**Crystals of space group Cmmm that contain silicon: lattice parameter b, lattice parameter c and band gap**

For 7 crystals of space group Cmmm that contain silicon, the lattice parameter b, lattice parameter c and band gap were calculated with AM05 in SIESTA 5.4.2 and are given below.

| crystal | b (Å) | c (Å) | band gap (eV) |
|---|---|---|---|
| HfSi | 4.60 | 3.819 | 0.000 |
| TiSi | 4.11 | 3.789 | 0.000 |
| VSi | 4.18 | 3.727 | 0.000 |
| SnSiO4 | 6.47 | 2.987 | 1.601 |
| ZrSiO4 | 6.56 | 2.966 | 1.262 |
| HfSiO4 | 6.52 | 2.954 | 1.704 |
| TiSiO4 | 6.31 | 2.794 | 1.011 |

Of all entries, the lattice parameter b is largest for ZrSiO4, at 6.56 Å, and smallest for TiSi, at 4.11 Å. The lattice parameter b follows the band gap in most cases: a larger band gap, a larger lattice parameter b.

Compare SnSiO4 and ZrSiO4: band gap 1.601 eV and 1.262 eV, lattice parameter b 6.47 Å and 6.56 Å. Despite the larger band gap, SnSiO4 has the smaller lattice parameter b. Splitting the table into the 4 crystals that contain oxygen and the rest gives mean lattice parameters b of 6.46 Å and 4.30 Å. Replacing one element by the next one down its group does not shift the lattice parameter b consistently: TiSiO4 6.31 Å, ZrSiO4 6.56 Å, HfSiO4 6.52 Å.

Band gaps calculated with AM05 are usually smaller than measured ones.